Volume per atom and band gap of selected crystals of space group P4/nbm

The volume per atom and band gap of 9 crystals of space group P4/nbm were determined by PBE calculations in Quantum ESPRESSO 7.5 and are presented below.

```json
[
  {"crystal": "NiBi4", "volume per atom (Å³)": 27.65, "band gap (eV)": 0.00},
  {"crystal": "PtBi4", "volume per atom (Å³)": 28.83, "band gap (eV)": 0.00},
  {"crystal": "PtSi4", "volume per atom (Å³)": 15.27, "band gap (eV)": 0.00},
  {"crystal": "ZrTiS4", "volume per atom (Å³)": 19.80, "band gap (eV)": 0.29},
  {"crystal": "HfTiO4", "volume per atom (Å³)": 10.58, "band gap (eV)": 2.99},
  {"crystal": "ZrGeO4", "volume per atom (Å³)": 10.59, "band gap (eV)": 3.49},
  {"crystal": "AuBi4", "volume per atom (Å³)": 30.09, "band gap (eV)": 0.00},
  {"crystal": "BaSrHf2O6", "volume per atom (Å³)": 14.37, "band gap (eV)": 3.88},
  {"crystal": "LaAl2BiO6", "volume per atom (Å³)": 11.12, "band gap (eV)": 2.88}
]
```

The largest volume per atom in the table, 30.09 Å³, belongs to AuBi4, and the smallest, 10.58 Å³, to HfTiO4. With some exceptions, the crystals with a larger band gap show a smaller volume per atom. This tendency is not without exceptions. Although BaSrHf2O6 has the larger band gap (3.88 eV against 2.99 eV for HfTiO4), its volume per atom of 14.37 Å³ is larger than that of HfTiO4, 10.58 Å³. Averaged over the 4 crystals that contain oxygen, the volume per atom is 11.66 Å³. The other crystals average 24.33 Å³.